For 8 crystals of space group P-3m1, the table gives the density, band gap and mean nearest-neighbour distance as calculated with PBE+rVV10L in VASP.

```
crystal	density (g/cm³)	band gap (eV)	mean nearest-neighbour distance (Å)
Sc2AlN3	4.2	0.36	2.1690
SrZn2N2	6.0	0.45	2.2458
Y2AlN3	5.4	0.45	2.2960
SrZn2P2	4.5	0.81	2.5794
SrZn2As2	5.4	0.26	2.6722
SrZn2Sb2	5.6	0.00	2.8446
SnTeSe	6.1	0.00	2.8840
TiSn2Te6	6.5	0.00	2.9186
```

A larger mean nearest-neighbour distance mostly goes with a smaller band gap. Compared with Sc2AlN3, SrZn2P2 has the larger mean nearest-neighbour distance (2.5794 Å against 2.1690 Å), yet its band gap is larger, at 0.81 eV against 0.36 eV. The band gap does not follow one direction along SrZn2N2 0.45 eV, SrZn2P2 0.81 eV, SrZn2As2 0.26 eV, SrZn2Sb2 0.00 eV, in which one element moves down its group.